We calculated the volume per atom and density of 15 crystals of space group I4/mmm with PET-MAD-S 1.6+D3(BJ), using UPET, and collected the results in the table below. Values of the mean atomic mass were taken from the formula of each crystal rather than from the calculations.

| crystal | volume per atom (Å³) | density (g/cm³) | mean atomic mass (u) |
|---|---|---|---|
| CaO2 | 11.90 | 3.35 | 24.03 |
| Sc3Al2N5 | 10.09 | 4.26 | 25.89 |
| Ca4ZnO5 | 12.85 | 3.95 | 30.57 |
| Sc4InN5 | 11.41 | 5.31 | 36.47 |
| Zr3TiO8 | 10.44 | 5.96 | 37.46 |
| Y2Ti2S2O5 | 14.65 | 4.30 | 37.97 |
| SrO2 | 13.79 | 4.80 | 39.87 |
| Sc2InN3 | 11.62 | 5.88 | 41.13 |
| YSc2InN4 | 12.44 | 5.84 | 43.71 |
| Na2HgO2 | 14.87 | 6.22 | 55.71 |
| BaO2 | 16.29 | 5.75 | 56.44 |
| PbF4 | 14.69 | 6.40 | 56.64 |
| CsBrF | 30.40 | 4.22 | 77.27 |
| Cs2AgBiCl6 | 31.05 | 4.25 | 79.54 |
| Cs2HgO2 | 27.86 | 5.94 | 99.68 |

Of the crystals listed, Cs2AgBiCl6 had the largest volume per atom (31.05 Å³) and Sc3Al2N5 the smallest (10.09 Å³). In general, a higher mean atomic mass went together with a larger volume per atom, although not in every case.

The tendency did not hold for Zr3TiO8 compared with CaO2: with a higher mean atomic mass (37.46 u against 24.03 u), Zr3TiO8 had a smaller volume per atom, 10.44 Å³ against 11.90 Å³. The trend was likewise not followed by Sc2InN3 relative to Ca4ZnO5. The mean atomic mass was 41.13 u for Sc2InN3 and 30.57 u for Ca4ZnO5, while the volume per atom was 11.62 Å³ for Sc2InN3 and 12.85 Å³ for Ca4ZnO5, so a higher mean atomic mass was paired with a volume per atom that was smaller. Grouping the crystals showed a mean volume per atom of 29.77 Å³ for the 3 that contain caesium, against 12.92 Å³ for all others.

These results did not indicate whether all listed crystals are accessible in practice, and some of them have been described only on paper.